The table we put together listed the volume per atom, Young's modulus and density of 11 crystals of two elements, all calculated with revPBE+D3(BJ) in CP2K 2026.2.

| crystal | structure | volume per atom (Å³) | Young's modulus (GPa) | density (g/cm³) |
|---|---|---|---|---|
| AlN | rock salt | 7.990 | 584.6 | 4.26 |
| Bi2Se3 | R-3m | 27.423 | 74.2 | 7.93 |
| Bi2Te3 | R-3m | 33.001 | 66.2 | 8.06 |
| AlN | wurtzite | 10.172 | 313.8 | 3.35 |
| GaAs | zinc blende | 22.600 | 114.4 | 5.31 |
| Ag3Au | Cu3Au type | 16.450 | 117.5 | 13.14 |
| AlP | rock salt | 15.186 | 162.4 | 3.17 |
| LuB2 | P6/mmm | 10.725 | 433.4 | 10.15 |
| SiO2 | I4_1/amd | 8.576 | 387.9 | 3.88 |
| AgSe3 | Im-3m | 20.296 | 70.4 | 7.05 |
| MgO | rock salt | 9.421 | 316.1 | 3.55 |

AlN (rock salt) stood out with the highest Young's modulus of the set, 584.6 GPa, and Bi2Te3 with the lowest Young's modulus, 66.2 GPa. Crystals whose volume per atom was larger usually had a Young's modulus that was lower, with some exceptions. Take LuB2 and MgO. LuB2 had a larger volume per atom (10.725 Å³ vs. 9.421 Å³) but a higher Young's modulus (433.4 GPa vs. 316.1 GPa), which went against the trend. The 3 crystals that contain aluminium had a mean Young's modulus of 353.6 GPa, compared with 197.5 GPa for the others.